Films with (010) faces that contain oxygen and their calculated band gap, electron affinity and ionisation energy

This table reports calculated band gap, electron affinity and ionisation energy for 17 films with (010) faces that contain oxygen. The calculations were made with PBE in GPAW. I took the structures from an earlier relaxation with PBEsol.

```
crystal         crystal structure                     film  band gap (eV)  electron affinity (eV)  ionisation energy (eV)
Au2O3(010)                   Fdd2                    9.6 Å          0.226                     5.8                     6.0
SnSiO4(010)                  Cmmm                    6.4 Å          1.645                     5.7                     7.4
V2SO4(010)                      –   12 Å, S at the surface          1.022                     5.6                     6.6
V2SeO4(010)                     –  12 Å, Se at the surface          0.747                     5.3                     6.0
Cd2SnO4(010)                 Pbam                    9.9 Å          0.677                     5.2                     5.9
In2SiSnO7(010)                 Cm                   13.3 Å          1.948                     4.8                     6.8
Zn3CdO4(010)                   Cm                    6.6 Å          1.175                     4.8                     6.0
Hf2In2O7(010)                C2/m                    9.0 Å          2.776                     4.3                     7.1
Al2SiGeO7(010)                 Cm                   11.8 Å          2.828                     4.2                     7.0
SiGeN2O(010)                   Cc                    8.5 Å          2.409                     4.2                     6.6
Si2CSO(010)                    Cc                    9.3 Å          2.048                     3.9                     6.0
Hf2WO6(010)                     –    8 Å, W at the surface          1.603                     3.9                     5.5
HfO2(010)                  Pca2_1                   10.0 Å          3.629                     3.4                     7.1
TeO2(010)              P2_12_12_1                    4.9 Å          2.899                     2.1                     5.0
ZrHfO4(010)                  Pmmn                    8.9 Å          3.067                     2.0                     5.1
ZrHf2O6(010)                    –   8 Å, Zr at the surface          1.915                     1.6                     3.5
LiBeBO3(010)                  P-1                   11.9 Å          4.614                     1.1                     5.7
```

- The electron affinity is largest for Au2O3(010) and smallest for LiBeBO3(010), with values of 5.8 eV and 1.1 eV.
- The table shows a general trend of smaller band gaps in crystals with larger electron affinities.
- Al2SiGeO7(010) does not fit this tendency: its electron affinity is larger than that of ZrHf2O6(010) (4.2 eV against 1.6 eV), yet its band gap is larger (2.828 eV against 1.915 eV).
- The mean electron affinity is 5.2 eV for the 3 crystals that contain tin and 3.7 eV for the others.